### Crystals that contain oxygen compared by maximum zone-centre phonon frequency without LO shift, mean nearest-neighbour distance, minimum optical phonon frequency and band gap

Using VASP and the r2SCAN method, we computed the maximum zone-centre phonon frequency without LO shift, mean nearest-neighbour distance, minimum optical phonon frequency and band gap for 6 crystals that contain oxygen, and the table gathers them in one place.

```
crystal    structure  max. phonon at Γ, no LO shift (cm⁻¹)  mean nearest-neighbour distance (Å)  min. optical phonon at Γ (cm⁻¹)  band gap (eV)
Sr2ZrPbO6      Fm-3m                                   808                                2.248                             −187          3.161
BaTiO3          Amm2                                   530                                2.077                              −74          2.530
AlInCO        P6_3mc                                   817                                1.974                               80          0.714
SrLaAlO4        I4mm                                   666                                2.088                              123          3.541
Al2O3           C2/m                                   848                                1.785                              201          5.565
Al2CO          P-4m2                                   817                                1.924                              310          1.401
```

Of all the crystals in the table, Al2O3 has the largest band gap, at 5.565 eV, and AlInCO has the smallest, at 0.714 eV. Among these crystals, no consistent link between the band gap and the minimum optical phonon frequency stands out.

A negative entry among the phonon frequencies should not be read as a real vibration. It is the usual way of writing an imaginary frequency, which tells us that this arrangement of atoms is not stable. Calculations of this kind do not show whether all of these crystals can actually be made, and some of them exist only on paper.